### Computed minimum direct gaps for a set of crystals that contain selenium

Here we compare 6 crystals that contain selenium in terms of their minimum direct gaps. The values were computed with r2SCAN0, using the unnamed plane-wave code. The crystal structures had been relaxed beforehand with PBE. Only the mean atomic mass is not a calculated quantity here. It is determined by the chemical formula. These results say nothing about whether the crystals can all be made. Some of them exist only on paper.

| crystal | structure | mean atomic mass (u) | minimum direct gap (eV) |
|---|---|---|---|
| Pb4TeSeS2 | R3m | 137.4 | 1.72 |
| YbSe | rock salt | 126.0 | 2.26 |
| ZnPbTeSe | R3m | 119.8 | 2.75 |
| ZnCdTeSe | R3m | 96.1 | 2.41 |
| AlCuSe2 | I-42d | 62.1 | 3.09 |
| Li2PdSe2 | Immm | 55.6 | 2.89 |

In this set, no crystal exceeds AlCuSe2 in minimum direct gap (3.09 eV), and none falls below Pb4TeSeS2 (1.72 eV). There is a general tendency for the mean atomic mass to be lower where the minimum direct gap is larger. The tendency breaks down for ZnPbTeSe and ZnCdTeSe: ZnPbTeSe has the larger minimum direct gap of the two (2.75 eV against 2.41 eV), yet its mean atomic mass (119.8 u) is higher than that of ZnCdTeSe (96.1 u).